Computed distance to the site's neighbours and change in volume per atom for point defects in crystals that contain sulfur

This table gives calculated values, not measured ones: the distance to the site's neighbours and change in volume per atom of 9 point defects in crystals that contain sulfur, obtained with rev-vdW-DF2 in VASP.

| crystal | crystal structure | defect | mean distance to neighbours (Å) | change in volume (%) |
|---|---|---|---|---|
| Mo2SeS3 | P2_1/m | Cl-doped, cell of 24 atoms | 2.53 | -0.918 |
| ZrSnSe2S2 | P3m1 | Fe-doped, cell of 36 atoms | 2.33 | -3.268 |
| TaMoSeS3 | P3m1 | 16.7% As | 2.80 | 0.397 |
| PtSn2Se2S4 | P-3m1 | Br-doped, cell of 36 atoms | 2.88 | 2.346 |
| NbS2 | R3m | 14.3% Sb | 2.66 | 3.410 |
| CdPbSeS | P3m1 | Tl-doped, cell of 36 atoms | 2.96 | 0.776 |
| HgS | P3_221 | Sb-doped, cell of 24 atoms | 2.60 | -2.921 |
| W3MoS8 | Pmm2 | 12.5% P | 2.43 | -0.967 |
| Sn2Se3S | Pc | 12.5% Sb | 2.75 | -0.400 |

Where the distance to the site's neighbours is larger, the change in volume per atom is mostly larger too. Counter to this tendency, the change in volume per atom of TaMoSeS3 with 16.7% As (0.397 %) is smaller than that of NbS2 with 14.3% Sb (3.410 %), even though the distance to the site's neighbours of TaMoSeS3 with 16.7% As is larger (2.80 Å vs 2.66 Å). Fe-doped ZrSnSe2S2 marks the lower end of the distance to the site's neighbours values with 2.33 Å, and Tl-doped CdPbSeS the upper end with 2.96 Å.